**Crystals that contain silver: density of states near the Fermi level and degree of spin polarisation near the Fermi level**

The following values of density of states near the Fermi level and degree of spin polarisation near the Fermi level were calculated for 13 crystals that contain silver with LDA, using FLEUR. Prior to these calculations, the structures were relaxed with PBE. The mean atomic mass is not a calculated result but follows from the formula.

\begin{tabular}{lrrr}
\hline
crystal & DOS within 0.2 eV of the Fermi level (states/eV per atom) & mean atomic mass (u) & degree of spin polarisation (\%) \\
\hline
Co2Cu2Ag (R-3m) & 0.612 & 71 & 47 \\
Co2NiAg (P4/mmm) & 1.533 & 71 & 80 \\
Co2Cu3AgSn2 (Amm2) & 0.753 & 82 & 16 \\
Co2AgRh (P3m1) & 0.869 & 82 & 20 \\
CoAg (Cmmm) & 1.339 & 83 & 77 \\
CoAg (WC type) & 1.370 & 83 & 77 \\
CoAg (R-3m) & 1.283 & 83 & 75 \\
CoAg (CsCl type) & 1.290 & 83 & 77 \\
CoCu2Ag3 (P4mm) & 0.823 & 85 & 62 \\
Co2AgSn (F-43m) & 1.548 & 86 & 72 \\
VAg3 (Cu3Au type) & 0.772 & 94 & 33 \\
FeAg3 (Cu3Au type) & 1.881 & 95 & 82 \\
CoAg2Au (Pmm2) & 1.058 & 118 & 72 \\
\hline
\end{tabular}

The highest degree of spin polarisation near the Fermi level in the table belongs to FeAg3, at 82 %. The lowest degree of spin polarisation near the Fermi level belongs to Co2Cu3AgSn2, at 16 %. In most cases, a higher density of states near the Fermi level goes with a higher degree of spin polarisation near the Fermi level. Co2AgSn and CoAg (CsCl type) run against this tendency: Co2AgSn has the higher density of states near the Fermi level (1.548 states/eV per atom against 1.290 states/eV per atom), yet its degree of spin polarisation near the Fermi level is lower (72 % against 77 %).